Computed values of minimum direct gaps for crystals of three elements

For this report I calculated the minimum direct gaps of 9 crystals of three elements with GLLB-SC, using GPAW, and the results are collected in the table. Before these calculations, I had relaxed the crystal structures with r2SCAN+D3(BJ). The mean atomic mass follows from the formula of each crystal and was not obtained from the calculations.

| crystal | structure | minimum direct gap (eV) | mean atomic mass (u) |
|---|---|---|---|
| Bi3SbTe6 | Pm | 0.798 | 151.4 |
| InTeI | P2_1/c | 2.006 | 123.1 |
| HgSnSe2 | R3m | 0.792 | 119.3 |
| Ag2IBr | P6_3mc | 2.208 | 105.6 |
| MoTeSe | P6_3mc | 1.533 | 100.8 |
| Mo4Se7S | Pm | 1.579 | 80.7 |
| Ga8Se5S3 | Cm | 2.116 | 65.6 |
| NbS2Br2 | P-1 | 2.552 | 63.4 |
| InPS4 | I222 | 3.893 | 45.7 |

- I found the largest minimum direct gap for InPS4, at 3.893 eV, while the smallest belongs to HgSnSe2, at 0.792 eV.
- In general I found that a higher mean atomic mass goes together with a smaller minimum direct gap, but not in every case.
- An example that breaks the pattern is InTeI compared with MoTeSe. Its mean atomic mass (123.1 u) is higher than that of MoTeSe (100.8 u), and still its minimum direct gap (2.006 eV) is larger than the 1.533 eV of MoTeSe.
- Averaged over the 4 crystals that contain sulfur, the minimum direct gap is 2.535 eV. For the remaining crystals the average is 1.467 eV.